### Crystals that contain nitrogen, calculated formation energy, maximum zone-centre phonon frequency without LO shift and volume per atom

The table lists formation energy, maximum zone-centre phonon frequency without LO shift and volume per atom for 13 crystals that contain nitrogen. All values were calculated at the BLYP level with SIESTA.

| crystal | structure | formation energy (eV/atom) | max. phonon at Γ, no LO shift (cm⁻¹) | volume per atom (Å³) |
|---|---|---|---|---|
| ZnCd3N | Pm-3m | 0.395 | 355.0 | 20.20 |
| ZnNi3N | Pm-3m | -0.209 | 575.0 | 11.07 |
| W2MoN3 | Amm2 | -0.328 | 530.1 | 10.76 |
| ScCu2IN2 | I-4m2 | -0.403 | 487.3 | 15.58 |
| MoN | WC type | -0.449 | 447.4 | 10.68 |
| Mg3ZnN | Pm-3m | -0.529 | 486.4 | 16.14 |
| B3PN2 | Imm2 | -0.649 | 982.0 | 8.12 |
| AlB2PN2 | P3m1 | -0.778 | 1008.5 | 10.12 |
| ZrMo3N4 | P2/m | -0.791 | 562.0 | 11.12 |
| Ta6CN2 | P312 | -0.881 | 648.8 | 14.05 |
| Al2PN | P3m1 | -0.941 | 610.7 | 16.05 |
| MgSiN2 | R3m | -0.989 | 996.4 | 11.51 |
| MgZrN2 | P3m1 | -1.625 | 628.4 | 13.38 |

Crystals with a higher formation energy mostly have a lower maximum zone-centre phonon frequency without LO shift. Compare ZnNi3N (formation energy -0.209 eV/atom, maximum zone-centre phonon frequency without LO shift 575.0 cm⁻¹) with Mg3ZnN (formation energy -0.529 eV/atom, maximum zone-centre phonon frequency without LO shift 486.4 cm⁻¹). Here the crystal with the higher formation energy has the higher maximum zone-centre phonon frequency without LO shift. The formation energy of AlB2PN2 (-0.778 eV/atom) is close to that of ZrMo3N4 (-0.791 eV/atom). The maximum zone-centre phonon frequency without LO shift, however, is 1008.5 cm⁻¹ for AlB2PN2 and 562.0 cm⁻¹ for ZrMo3N4.